Change in volume per atom, distance to the site's neighbours and gap between filled and empty levels for a set of point defects in crystals that contain oxygen

The table below lists the change in volume per atom, distance to the site's neighbours and gap between filled and empty levels of 9 point defects in crystals that contain oxygen, all calculated with PBEsol+U in SIESTA 5.4.2.

```
crystal	crystal structure	defect	change in volume (%)	mean distance to neighbours (Å)	gap between filled and empty levels (eV)
ZnSnO3	R-3	Ta-doped, cell of 40 atoms	0.443	2.011	0.00
Zr2N2O	Immm	25% V, +3% biaxial strain in the (100) plane	-4.731	2.008	1.23
InCuO2	P6_3/mmc	Co-doped, cell of 32 atoms	-4.154	1.961	0.52
ZrHf2TiO8	Pmm2	6.25% N	0.798	2.126	0.14
Li2Ti6O13	C2/m	3.85% N	0.483	2.091	0.40
CsCuO2	Cmcm	25% Zn	0.624	1.909	0.35
Li4H3BrO3	P2_1/m	6.25% Co	-0.380	2.121	0.81
CdTiO3	R-3	16.7% N	1.635	2.019	0.16
TiO2	I4_1/amd	In-doped, +2.4% biaxial strain in the (001) plane, cell of 24 atoms	3.695	2.035	0.00
```

If we pick out the 4 crystals that contain titanium, their average gap between filled and empty levels is 0.18 eV. For the others, it is 0.58 eV. There is a tendency here: the larger the change in volume per atom, the smaller the gap between filled and empty levels. It does not hold for every pair. Compared with Ta-doped ZnSnO3, CdTiO3 with 16.7% N has the larger change in volume per atom (1.635 % against 0.443 %), yet its gap between filled and empty levels of 0.16 eV is larger than the 0.00 eV of Ta-doped ZnSnO3.